## Calculated values: change in volume per atom, distance to the site's neighbours and gap between filled and empty levels of point defects in crystals that contain oxygen

Calculations with r2SCAN in the unnamed code supplied the change in volume per atom, distance to the site's neighbours and gap between filled and empty levels of the 12 point defects in crystals that contain oxygen shown in the table.

```
crystal   crystal structure                      defect  change in volume (%)  mean distance to neighbours (Å)  gap between filled and empty levels (eV)
SnO2                 rutile                    12.5% As                  16.0                            2.371                                      0.00
LuYGa2O6               Imm2                    8.33% Cl                  11.4                            2.496                                      0.00
ZnO                wurtzite                      25% Te                  10.2                            2.667                                      0.00
BaTiO3                 Amm2  As-doped, cell of 40 atoms                   5.9                            2.382                                      0.37
MgZnO2                 P3m1  La-doped, cell of 36 atoms                   4.7                            2.269                                      0.00
MgO2                   Pa-3  Se-doped, cell of 48 atoms                   3.9                            1.811                                      3.56
YCuO2                  R-3m   S-doped, cell of 52 atoms                   1.6                            2.012                                      2.90
TiO2                   C2/m                     6.25% N                   0.9                            1.885                                      1.19
Ti3SnO8                Immm                     3.12% N                   0.7                            2.052                                      1.56
Bi2O3                  P31c  As-doped, cell of 40 atoms                  -0.5                            1.805                                      2.05
CaNi4O8                R-3m   N-doped, cell of 26 atoms                  -1.0                            1.888                                      0.00
Ca2Ga2O5               Ima2  Al-doped, cell of 36 atoms                  -1.1                            1.937                                      3.23
```

A larger change in volume per atom tends to go with a larger distance to the site's neighbours, although not in every case. One departure from the trend concerns Se-doped MgO2 and Ti3SnO8 with 3.12% N. The change in volume per atom is 3.9 % for Se-doped MgO2 and 0.7 % for Ti3SnO8 with 3.12% N, while the distance to the site's neighbours is 1.811 Å and 2.052 Å respectively, so the distance to the site's neighbours of Se-doped MgO2 is smaller. Of all entries, the largest distance to the site's neighbours belongs to ZnO with 25% Te (2.667 Å) and the smallest distance to the site's neighbours to As-doped Bi2O3 (1.805 Å).